**Poisson's ratio, density and volume per atom for crystals that contain tantalum**

Calculated values of Poisson's ratio, density and volume per atom follow for 14 crystals that contain tantalum. Method: PET-MAD-S 1.6. Program: UPET 0.3.1.

```
crystal    structure  Poisson's ratio  density (g/cm³)  volume per atom (Å³)
TaW2N3         P-6m2             0.32             15.8                10.344
Ta2C       CdI2 type             0.28             15.0                13.824
TaWMo2       Heusler             0.29             14.2                16.287
TaWMo4          Cmmm             0.28             12.8                16.130
TaMoC2          C2/m             0.29             11.6                10.781
Ta2Nb2CN3         Cm             0.29             11.4                10.964
TaCu5         P6_322             0.34             10.9                12.684
TaNbVN3          P-6             0.25              9.4                10.751
SrTaNO2         C2/m             0.24              7.9                13.182
TaVSe5           P-1             0.17              6.7                22.062
Ta3VO10          P-4             0.17              6.7                13.325
TaSi2C3         P3m1             0.25              6.5                11.594
TaV2Si3C6       P3m1             0.27              5.4                11.330
TaVS5            P-1             0.18              4.9                19.046
```

As a rule, though with exceptions, a crystal with a higher Poisson's ratio here also has a higher density. TaCu5 and Ta2C are an exception. The Poisson's ratio of TaCu5, 0.34, exceeds that of Ta2C, 0.28, yet the density of TaCu5 is lower: 10.9 g/cm³ against 15.0 g/cm³.

A further exception is TaV2Si3C6 against SrTaNO2. Its Poisson's ratio is higher, 0.27 to 0.24, but its density, 5.4 g/cm³, is lower than the 7.9 g/cm³ of SrTaNO2. Taking the 5 crystals that contain vanadium, the Poisson's ratio averages 0.21, against 0.29 for the remainder.